Calculated elastic constant C11 and transverse speed of sound of crystals of space group R-3m

These are my SevenNet-0 results from SevenNet for 10 crystals of space group R-3m, listing the elastic constant C11 and transverse speed of sound of each.

| crystal | C11 (GPa) | transverse speed of sound (km/s) |
|---|---|---|
| Na2V3Cl8 | 37 | 1.7 |
| CuAsTe2 | 93 | 1.8 |
| Sn2SeS | 76 | 1.9 |
| Al5Ag2 | 109 | 2.1 |
| Hf3V2N5 | 347 | 2.5 |
| Fe2NiCu | 298 | 2.7 |
| KYF4 | 97 | 2.8 |
| Mn5Al2 | 194 | 2.9 |
| HfVO4 | 362 | 3.2 |
| Sc4InN5 | 313 | 4.2 |

The elastic constant C11 ranges from 37 GPa for Na2V3Cl8 up to 362 GPa for HfVO4. The elastic constant C11 and the transverse speed of sound follow each other fairly well: a higher elastic constant C11 mostly means a higher transverse speed of sound, with some exceptions. It doesn't hold for every pair. For Hf3V2N5 I get an elastic constant C11 of 347 GPa and a transverse speed of sound of 2.5 km/s, for Mn5Al2 an elastic constant C11 of 194 GPa and a transverse speed of sound of 2.9 km/s, so Hf3V2N5 has the higher elastic constant C11 but its transverse speed of sound is lower.